Listed here are 8 crystals that contain palladium together with their volume per atom, Young's modulus and density, each calculated with EAM in LAMMPS 22 Jul 2025.

<table>
<tr><th>crystal</th><th>volume per atom (Å³)</th><th>Young's modulus (GPa)</th><th>density (g/cm³)</th></tr>
<tr><td>Fe2Ni5Pd (I4/mmm)</td><td>11.7</td><td>162.26</td><td>9.1</td></tr>
<tr><td>Ni5Pd (C2/m)</td><td>11.7</td><td>183.68</td><td>9.5</td></tr>
<tr><td>Co2NiPd (P2_1/m)</td><td>12.2</td><td>147.96</td><td>9.6</td></tr>
<tr><td>Ag7Pd (Pmm2)</td><td>16.8</td><td>88.54</td><td>10.6</td></tr>
<tr><td>Ni6PdPt (Pmm2)</td><td>11.7</td><td>161.80</td><td>11.6</td></tr>
<tr><td>Ni2PdPt (Cmmm)</td><td>12.7</td><td>153.94</td><td>13.6</td></tr>
<tr><td>Co3Pd3Pt2 (P4mm)</td><td>13.3</td><td>175.79</td><td>13.8</td></tr>
<tr><td>NiAuPdPt (Cm)</td><td>14.4</td><td>129.10</td><td>16.0</td></tr>
</table>

A higher Young's modulus generally goes together with a smaller volume per atom in this table. Comparing Co3Pd3Pt2 with Co2NiPd gives a counterexample. The Young's modulus is higher for Co3Pd3Pt2 (175.79 GPa against 147.96 GPa), while the volume per atom is larger (13.3 Å³ against 12.2 Å³). The Young's modulus ranges from 88.54 GPa for Ag7Pd to 183.68 GPa for Ni5Pd.